Calculated heat capacity at 300 K and transverse speed of sound for crystals that contain titanium

We calculated heat capacity at 300 K and transverse speed of sound for 16 crystals that contain titanium. The method was PBEsol and the program was Quantum ESPRESSO. The results are collected in the table below.

```
crystal    structure  isobaric heat capacity at 300 K (J/(K·mol of atoms))  transverse speed of sound (km/s)
TiTaMo2      Heusler                                                    24                              2.10
TiInCu2      Heusler                                                    25                              2.53
TiAlCu2      Heusler                                                    24                              3.18
TiIr3     Cu3Au type                                                    24                              3.19
TiNb3H8        Pm-3m                                                     9                              3.49
ScTi3Ru4       Im-3m                                                    23                              3.51
Ti4Al3Cu      I4/mmm                                                    23                              3.70
TiO2        I4_1/amd                                                    19                              3.86
TiRu2Si       P4/mmm                                                    22                              3.96
TiO2            C2/m                                                    19                              4.14
HfTiCN        P4/mmm                                                    19                              4.58
Zr3TiN4        Pm-3m                                                    20                              4.91
TiTa2B6         R-3m                                                    16                              4.99
Hf2TiB6         R-3m                                                    16                              5.24
Ti2NbCN2        I4mm                                                    19                              5.61
TiAl3N4        Pm-3m                                                    17                              6.77
```

TiAl3N4 has the highest transverse speed of sound in the table, 6.77 km/s. At the other end, TiTaMo2 has the lowest transverse speed of sound, 2.10 km/s. Sorting the rows by transverse speed of sound reveals a pattern. Crystals whose transverse speed of sound is higher tend to have a heat capacity at 300 K that is lower, though not in every case. The tendency does not hold everywhere. Take Zr3TiN4 and TiNb3H8. The transverse speed of sound of Zr3TiN4 is 4.91 km/s and that of TiNb3H8 is 3.49 km/s, so Zr3TiN4 has the higher transverse speed of sound. Even so, the heat capacity at 300 K of Zr3TiN4 is higher than that of TiNb3H8, 20 J/(K·mol of atoms) compared with 9 J/(K·mol of atoms). For the transverse speed of sound, a mean of 5.47 km/s holds for the 4 crystals that contain nitrogen, and a mean of 3.66 km/s for the others. TiNb3H8 has a transverse speed of sound of 3.49 km/s and ScTi3Ru4 one of 3.51 km/s, so the two are nearly equal in this respect. Their heat capacity at 300 K tells a different story: 9 J/(K·mol of atoms) for TiNb3H8, 23 J/(K·mol of atoms) for ScTi3Ru4.